For 8 crystals that contain hafnium, formation energy, shear modulus and bulk modulus were computed using MACE-MPA-0 in MACE, and the results are collected below. Mean atomic masses come from the formulas, not from the calculations.

| crystal | structure | mean atomic mass (u) | formation energy (eV/atom) | shear modulus (GPa) | bulk modulus (GPa) |
|---|---|---|---|---|---|
| HfTa6SiC4 | P-6m2 | 111.7 | -0.521 | 82.95 | 262.13 |
| KLaHf2Se6 | P4/mmm | 100.9 | -1.370 | 23.69 | 58.13 |
| Hf4CS2N | P312 | 100.5 | -1.478 | 100.52 | 170.89 |
| ZrHf3Te2S2O4 | P1 | 84.2 | -2.305 | 33.75 | 113.11 |
| ZrHfNbPb3O9 | P3m1 | 75.2 | -2.479 | 35.47 | 121.14 |
| HfTi2CN2 | Immm | 52.4 | -1.519 | 179.76 | 271.60 |
| Zr2HfNbO8 | P2/m | 48.5 | -3.254 | 94.03 | 248.50 |
| ZrHfSiSnO8 | Pmm2 | 45.4 | -2.865 | 56.65 | 195.06 |

In general, bulk modulus and shear modulus go up together here, with a few departures. HfTa6SiC4 and Hf4CS2N go against this: HfTa6SiC4 has the higher bulk modulus (262.13 GPa against 170.89 GPa), yet its shear modulus is lower, 82.95 GPa against 100.52 GPa. The 3 crystals that contain carbon have a mean shear modulus of 121.08 GPa. The others average 48.72 GPa.